# Computed maximum gap near the Fermi level and defect formation energy for point defects in crystals that contain bismuth

Calculated values of maximum gap near the Fermi level and defect formation energy for 11 point defects in crystals that contain bismuth are collected in the table. All calculations used PBEsol and were run in Quantum ESPRESSO 7.5.

<table>
<tr><th>crystal</th><th>crystal structure</th><th>defect</th><th>max. gap near the Fermi level (eV)</th><th>defect formation energy (eV)</th></tr>
<tr><td>Li2BiSbO6</td><td>R3</td><td>Sb interstitial, cell of 41 atoms</td><td>1.313</td><td>−2.36</td></tr>
<tr><td>SnBiSbTe4</td><td>–</td><td>Bi-on-Sb antisite, sheet, cell of 28 atoms</td><td>0.663</td><td>−0.26</td></tr>
<tr><td>LiMgBi</td><td>half-Heusler</td><td>Li-on-Mg antisite, cell of 24 atoms</td><td>0.497</td><td>0.21</td></tr>
<tr><td>BiSbTe3</td><td>–</td><td>Te vacancy (next to 2 Bi and 1 Sb), sheet, cell of 19 atoms</td><td>0.373</td><td>1.28</td></tr>
<tr><td>Bi3SbTe6</td><td>–</td><td>Te vacancy (site 1 of 6), sheet, cell of 19 atoms</td><td>0.539</td><td>1.31</td></tr>
<tr><td>SrBi2O6</td><td>P-31m</td><td>O vacancy, cell of 26 atoms</td><td>0.827</td><td>1.69</td></tr>
<tr><td>BiSbSe3</td><td>–</td><td>Se vacancy (next to 3 Bi and 3 Sb), sheet, cell of 34 atoms</td><td>0.446</td><td>1.83</td></tr>
<tr><td>Sr6BiSbN2</td><td>Fm-3m</td><td>N vacancy, cell of 29 atoms</td><td>0.287</td><td>2.62</td></tr>
<tr><td>Bi2SO2</td><td>P-3m1</td><td>Bi interstitial, cell of 31 atoms</td><td>0.248</td><td>4.23</td></tr>
<tr><td>Sc2BiClO4</td><td>P4/mmm</td><td>Bi vacancy, cell of 31 atoms</td><td>2.046</td><td>5.47</td></tr>
<tr><td>ScAl2BiO6</td><td>R3</td><td>Al vacancy (site 2 of 2), cell of 39 atoms</td><td>3.225</td><td>9.87</td></tr>
</table>

The lowest defect formation energy, −2.36 eV, belongs to the Sb interstitial in Li2BiSbO6, and the highest, 9.87 eV, to the Al vacancy in ScAl2BiO6. Between the maximum gap near the Fermi level and the defect formation energy of these crystals there is no clear connection. Averaged over the 6 crystals that contain antimony, the defect formation energy is 0.74 eV, against 4.29 eV for the rest. Each defect is neutral, and its energy counts atoms as exchanged with the pure elements.